This brief covers 6 crystals that contain chromium. Their maximum atomic spin moments, as listed in the table, were calculated with AM05 in SIESTA. All calculations start from geometries previously relaxed with r2SCAN. Unlike the other columns, the mean atomic mass is determined by the formula alone.

| crystal | structure | max. spin moment of an atom (μB) | mean atomic mass (u) |
|---|---|---|---|
| Nb2CrCN2 | P-3m1 | 2.534 | 46.3 |
| CrN | rock salt | 2.350 | 33.0 |
| TiCr3N4 | Pm-3m | 2.376 | 32.5 |
| Ti3CrN4 | Pm-3m | 2.180 | 31.5 |
| RbCr5S8 | C2/m | 3.066 | 43.0 |
| TiCrN2 | P4/mmm | 2.309 | 32.0 |

In terms of maximum atomic spin moment, RbCr5S8 (3.066 μB) and Ti3CrN4 (2.180 μB) mark the two ends of the range. Crystals with a higher mean atomic mass tend to have a larger maximum atomic spin moment as well. The tendency does not hold for Nb2CrCN2 and RbCr5S8. Although Nb2CrCN2 has a higher mean atomic mass (46.3 u, against 43.0 u for RbCr5S8), its maximum atomic spin moment of 2.534 μB is smaller than the 3.066 μB of RbCr5S8.